For 12 crystals of three elements, the bulk modulus, Debye temperature and Young's modulus were calculated with PET-OMat-S in UPET 0.3.1. The values are given below. Unlike the other columns, the mean atomic mass is fixed by the formula.

| crystal | structure | bulk modulus (GPa) | mean atomic mass (u) | elastic Debye temperature (K) | Young's modulus (GPa) |
|---|---|---|---|---|---|
| SiSn3C4 | P-43m | 142.32 | 54 | 544.8 | 244 |
| TiTaSi | P3_212 | 165.05 | 86 | 406.0 | 216 |
| AlFe2Sn | R-3m | 148.03 | 64 | 431.3 | 194 |
| Nb5WMo4 | P4/mmm | 214.55 | 103 | 308.3 | 155 |
| Ni6Si5Ge | Pmm2 | 167.62 | 47 | 413.0 | 142 |
| GeSn3C2 | P3m1 | 74.04 | 75 | 286.9 | 89 |
| Ni4Hg3Sn3 | P2/m | 93.69 | 119 | 220.9 | 88 |
| Si2SnC | Pmm2 | 90.19 | 47 | 324.1 | 75 |
| CdSnAs2 | R-3m | 62.19 | 95 | 203.0 | 55 |
| AlCuRu | half-Heusler | 149.08 | 64 | 166.6 | 30 |
| Sr2SbCl | P3m1 | 22.75 | 83 | 142.2 | 20 |
| TaBiSe4 | Cm | 15.87 | 118 | 114.4 | 19 |

The Debye temperature and the Young's modulus tend to increase together. Against the tendency, the Young's modulus of Si2SnC is lower than that of GeSn3C2 (75 GPa against 89 GPa), although Si2SnC has the higher Debye temperature (324.1 K against 286.9 K). The Debye temperature of SiSn3C4, 544.8 K, is the highest Debye temperature in the table. At the other end stands TaBiSe4 with 114.4 K. A mean Debye temperature of 422.0 K is found for the 4 crystals that contain silicon, against 234.2 K for the rest.